The table lists the maximum atomic spin moment and formation energy of 7 crystals that contain cobalt, as calculated with PBE in VASP.

<table>
<tr><th>crystal</th><th>structure</th><th>max. spin moment of an atom (μB)</th><th>formation energy (eV/atom)</th></tr>
<tr><td>MgZn2Cd2CoO6</td><td>Cm</td><td>2.6</td><td>-1.34</td></tr>
<tr><td>Ta3Ga2CoC</td><td>Fd-3m</td><td>0.0</td><td>-0.50</td></tr>
<tr><td>V5Co4As4</td><td>I4/m</td><td>0.9</td><td>-0.34</td></tr>
<tr><td>LaCo3Sn7</td><td>R-3c</td><td>0.0</td><td>-0.18</td></tr>
<tr><td>Co4Pd8PbSb3</td><td>Pmm2</td><td>1.6</td><td>-0.09</td></tr>
<tr><td>YCo3Pd2</td><td>P6_322</td><td>1.7</td><td>0.00</td></tr>
<tr><td>CdCo2Hg3</td><td>Cmmm</td><td>1.2</td><td>0.26</td></tr>
</table>

The formation energy and the maximum atomic spin moment show no clear relation in this table.